The numbers in this table are calculated, not measured: band gaps for 11 crystals that contain scandium, from AM05 runs in VASP. The structures used here were relaxed with r2SCAN first. The mean atomic mass is not a calculated result. It follows directly from the formula.

| crystal | mean atomic mass (u) | band gap (eV) |
|---|---|---|
| YScO3 (R3c) | 36.37 | 4.535 |
| Sc2GeO5 (C2/c) | 30.32 | 4.319 |
| YScTaNbO8 (P2) | 44.64 | 3.683 |
| ScSbO3 (R3m) | 42.94 | 3.445 |
| La2ScAlO6 (P4/mmm) | 44.58 | 2.870 |
| ScAl2GaO6 (Imm2) | 26.46 | 2.724 |
| ScTaPb2O6 (P4/mmm) | 73.63 | 2.044 |
| ScInO3 (R-3c) | 41.55 | 1.981 |
| YScIn2N4 (R-3m) | 52.44 | 1.863 |
| ScAuGe (half-Heusler) | 104.85 | 0.301 |
| Sc4Au4Ge3Sn (P-43m) | 108.69 | 0.250 |

On the whole, crystals with a higher mean atomic mass have a smaller band gap, though not every pair follows this. Compare YScTaNbO8 with ScAl2GaO6: mean atomic mass is 44.64 u and 26.46 u, band gap is 3.683 eV and 2.724 eV. So YScTaNbO8 has the higher mean atomic mass but the larger band gap. La2ScAlO6 also goes against the trend when compared with ScInO3. It has the higher mean atomic mass, 44.58 u to 41.55 u, and still its band gap of 2.870 eV is larger than the 1.981 eV found for ScInO3.